### Density of states near the Fermi level and maximum atomic spin moment of copper-doped crystals

Calculated values of the density of states near the Fermi level and maximum atomic spin moment are reported for 11 copper-doped crystals. All calculations were performed with VASP at the PBE level.

<table>
<tr><th>crystal</th><th>crystal structure</th><th>defect</th><th>DOS within 0.4 eV of the Fermi level (states/eV per atom)</th><th>max. spin moment of an atom (μB)</th></tr>
<tr><td>GeFe2O4</td><td>spinel</td><td>Cu-doped, cell of 28 atoms</td><td>0.557</td><td>3.8</td></tr>
<tr><td>Fe</td><td>bcc</td><td>Cu-doped, cell of 32 atoms</td><td>0.956</td><td>2.2</td></tr>
<tr><td>CoTe2</td><td>Pnnm</td><td>Cu-doped, cell of 24 atoms</td><td>0.684</td><td>0.0</td></tr>
<tr><td>Li3FeN2</td><td>Ibam</td><td>Cu-doped, cell of 24 atoms</td><td>0.378</td><td>1.0</td></tr>
<tr><td>Sr2MnFeO6</td><td>Fm-3m</td><td>Cu-doped, cell of 40 atoms</td><td>0.371</td><td>2.8</td></tr>
<tr><td>NiS</td><td>rock salt</td><td>Cu-doped, cell of 28 atoms</td><td>0.650</td><td>0.4</td></tr>
<tr><td>VFeB2</td><td>Amm2</td><td>Cu-doped, cell of 28 atoms</td><td>0.557</td><td>1.6</td></tr>
<tr><td>FePt3</td><td>P4/mmm</td><td>Cu-doped, cell of 32 atoms</td><td>0.960</td><td>3.3</td></tr>
<tr><td>CoNiPt</td><td>P3m1</td><td>Cu-doped, cell of 27 atoms</td><td>1.240</td><td>1.9</td></tr>
<tr><td>MnFe6Co</td><td>P4/mmm</td><td>Cu-doped, cell of 32 atoms</td><td>0.982</td><td>2.4</td></tr>
<tr><td>SrCo2As2</td><td>I4/mmm</td><td>Cu-doped, cell of 25 atoms</td><td>0.748</td><td>0.6</td></tr>
</table>

Among the crystals listed, Cu-doped CoNiPt exhibits the highest density of states near the Fermi level, at 1.240 states/eV per atom, while Cu-doped Sr2MnFeO6 exhibits the lowest, at 0.371 states/eV per atom. For the crystals considered here, maximum atomic spin moment and density of states near the Fermi level vary largely independently of each other. When the crystals are divided according to whether they contain cobalt, mean densities of states near the Fermi level of 0.913 states/eV per atom (for the 4 that do) and 0.633 states/eV per atom (for the others) are obtained.